Calculations with PBEsol in Quantum ESPRESSO provided the defect formation energy and maximum gap near the Fermi level of the 21 magnesium vacancies collected in the following table.

```
crystal      crystal structure                                                                  defect  defect formation energy (eV)  max. gap near the Fermi level (eV)
MgIr2O4                 spinel                                            Mg vacancy, cell of 27 atoms                         3.106                                0.60
LiMgBi            half-Heusler                                            Mg vacancy, cell of 23 atoms                         1.974                                0.46
RbMg4ScAs4                P2/m                              Mg vacancy (7-fold site), cell of 29 atoms                         2.968                                0.42
MgZn4O5                   R-3m                                            Mg vacancy, cell of 39 atoms                         6.918                                1.48
Mg3H2Cl4                I4/mmm                              Mg vacancy (6-fold site), cell of 35 atoms                         5.468                                1.84
Mg6Te4SeS                 C2/m                              Mg vacancy (site 1 of 2), cell of 35 atoms                         2.751                                0.52
CaMgO4                  P2_1/c                                            Mg vacancy, cell of 23 atoms                         7.353                                3.25
Mg5CdO6                   C2/m                              Mg vacancy (site 1 of 3), cell of 23 atoms                         7.857                                2.66
CaMg2I6                      –                                     Mg vacancy, sheet, cell of 26 atoms                         4.615                                1.80
MgZnO2                   I-42d  Mg vacancy, +0.75% biaxial strain in the (001) plane, cell of 31 atoms                         8.138                                1.70
Mg2Pd3O8                P6_3mc                              Mg vacancy (6-fold site), cell of 25 atoms                         7.500                                0.74
Mg3Pb2As2O2             I4/mmm                              Mg vacancy (4-fold site), cell of 35 atoms                         5.242                                0.36
MgZnTe2                   P3m1                                            Mg vacancy, cell of 35 atoms                         3.382                                1.19
Mg2Ti3O8                P6_3mc                              Mg vacancy (4-fold site), cell of 25 atoms                         8.360                                1.96
Mg6ZnO7                   C2/m                              Mg vacancy (site 2 of 3), cell of 41 atoms                         8.040                                3.79
MgRh2O4                 spinel                                            Mg vacancy, cell of 27 atoms                         4.598                                0.71
Mg3ZnO4                   R-3m                              Mg vacancy (site 1 of 2), cell of 31 atoms                         7.810                                3.22
Mg2GeSnO6                   R3                              Mg vacancy (site 1 of 2), cell of 39 atoms                         8.949                                2.22
Mg2ZnCdO4               P4/mmm                                            Mg vacancy, cell of 31 atoms                         5.652                                0.77
SrMgSe2                   R-3m  Mg vacancy, −1.5% biaxial strain in the (0001) plane, cell of 27 atoms                         4.976                                2.27
MgO                   wurtzite                                            Mg vacancy, cell of 35 atoms                         8.897                                3.32
```

Of all the entries, the Mg vacancy in Mg6ZnO7 shows the largest maximum gap near the Fermi level (3.79 eV), while the Mg vacancy in Mg3Pb2As2O2 shows the smallest maximum gap near the Fermi level (0.36 eV). In general, the defect formation energy tends to be higher where the maximum gap near the Fermi level is larger. A counterexample is provided by the Mg vacancy in SrMgSe2 and the Mg vacancy in Mg2Pd3O8. With a maximum gap near the Fermi level of 2.27 eV, the Mg vacancy in SrMgSe2 exceeds the 0.74 eV of the Mg vacancy in Mg2Pd3O8 in this respect, yet its defect formation energy is lower: 4.976 eV, as opposed to 7.500 eV for the Mg vacancy in Mg2Pd3O8. Another exception concerns the Mg vacancy in CaMgO4, whose maximum gap near the Fermi level of 3.25 eV is larger than the 1.70 eV of the Mg vacancy in MgZnO2, while its defect formation energy of 7.353 eV is nonetheless lower than the 8.138 eV of the Mg vacancy in MgZnO2.

Only neutral defects are considered, and the energies assume that atoms are exchanged with the pure elements.